Below are 9 crystals that contain scandium. The Poisson's ratio, elastic constant C44, volume per atom and longitudinal speed of sound in the table come from SevenNet-0 calculations run in SevenNet 0.13.0.

| crystal | Poisson's ratio | C44 (GPa) | volume per atom (Å³) | longitudinal speed of sound (km/s) |
|---|---|---|---|---|
| Sc2RuBiO6 (R3) | 0.368 | 46 | 12.713 | 5.292 |
| La2ScFeO6 (P-6m2) | 0.355 | 71 | 14.969 | 6.115 |
| LuSc2AlO6 (P-6m2) | 0.321 | 78 | 12.132 | 6.950 |
| ScAlIn2O6 (R3) | 0.312 | 67 | 11.627 | 6.734 |
| LiScF4 (R-3m) | 0.312 | 35 | 11.459 | 5.472 |
| ScAlSnPbO6 (R3) | 0.311 | 50 | 12.370 | 5.656 |
| BaCaScNbO6 (R3) | 0.279 | 62 | 13.781 | 6.724 |
| YSc2AlO6 (R-3) | 0.276 | 56 | 12.086 | 7.692 |
| YSc4N5 (R-3m) | 0.274 | 101 | 12.183 | 8.388 |

LiScF4 sits at the low end with an elastic constant C44 of 35 GPa, and YSc4N5 at the high end with 101 GPa. There is a tendency for the elastic constant C44 to be higher where the longitudinal speed of sound is higher. An exception to this is YSc2AlO6 compared with La2ScFeO6. Its longitudinal speed of sound is higher (7.692 km/s against 6.115 km/s), and still its elastic constant C44 (56 GPa) is lower than that of La2ScFeO6 (71 GPa).